The table lists the band gaps of 9 crystals that contain selenium, calculated with PBEsol+U in Quantum ESPRESSO. The calculations used crystal structures that had been relaxed with r2SCAN. The mean atomic mass is not a calculated result but follows directly from the chemical formula.

| crystal | structure | mean atomic mass (u) | band gap (eV) |
|---|---|---|---|
| GaAuSiSe4 | I-4 | 87 | 1.030 |
| TaCu3Se4 | P-43m | 86 | 1.769 |
| BaCu2Se2 | I4/mmm | 84 | 0.556 |
| MnCdSe2 | R3m | 81 | 0.341 |
| GaAgSiSe4 | I-4 | 75 | 1.545 |
| GaCuSiSe4 | I-4 | 68 | 1.710 |
| LiGaSiSe4 | I-4 | 60 | 2.542 |
| Zn5SeS4 | I-4m2 | 53 | 1.921 |
| Mg5SeS4 | I-4m2 | 33 | 2.853 |

Mg5SeS4 has the largest band gap of all entries, 2.853 eV, while MnCdSe2 has the smallest band gap, 0.341 eV. With some exceptions, the crystals with a larger band gap are those with a lower mean atomic mass. One deviation concerns GaAuSiSe4 and MnCdSe2: with 1.030 eV against 0.341 eV, GaAuSiSe4 has the larger band gap, yet its mean atomic mass, 87 u, is higher than the 81 u of MnCdSe2. The series GaCuSiSe4 1.710 eV, GaAgSiSe4 1.545 eV, GaAuSiSe4 1.030 eV differs only in one element, taken from successive periods of the same group. The band gap decreases throughout.